## Calculated elastic constant C44 and maximum zone-centre phonon frequency without LO shift of crystals that contain germanium

This table collects calculated elastic constant C44 and maximum zone-centre phonon frequency without LO shift for 9 crystals that contain germanium, obtained with PBE+D3(BJ) in the unnamed plane-wave code.

| crystal | structure | C44 (GPa) | max. phonon at Γ, no LO shift (cm⁻¹) |
|---|---|---|---|
| GeSn2Se6 | P-31m | 9.35 | 255.67 |
| GeSeS | P-3m1 | 10.39 | 374.66 |
| Ge2Se3S | P3m1 | 10.53 | 347.17 |
| Ge3Se2S4 | P-3m1 | 10.86 | 388.43 |
| Ge3SeS5 | P3m1 | 10.94 | 396.51 |
| Ge2SeS3 | P3m1 | 10.99 | 388.15 |
| SiGeS4 | P-4m2 | 12.20 | 615.23 |
| ScInGeS | P3m1 | 18.79 | 282.91 |
| TiGePTe2 | R3m | 19.34 | 291.41 |

Within this table, the maximum zone-centre phonon frequency without LO shift cannot be read from the elastic constant C44.